# Computed lattice parameter a and c/a ratio for a set of crystals of space group I4/mcm that contain oxygen

Calculations with PBEsol in the unnamed code provided the lattice parameter a and c/a ratio of 6 crystals of space group I4/mcm that contain oxygen, which are presented in the following table.

```
crystal  a (Å)    c/a
SrHfO3    5.71  1.447
SrTiO3    5.49  1.423
CaTiO3    5.34  1.453
SrMoO3    5.58  1.416
SrZrO3    5.74  1.451
SrRuO3    5.48  1.442
```

No consistent tendency in the lattice parameter a can be read from the c/a ratio for this set of crystals. Of all entries, SrZrO3 has the largest lattice parameter a and CaTiO3 the smallest lattice parameter a, at 5.74 Å and 5.34 Å respectively. In the sequence SrTiO3 5.49 Å, SrZrO3 5.74 Å, SrHfO3 5.71 Å, only one element changes, descending one group of the periodic table, and the lattice parameter a rises at some steps and falls at others.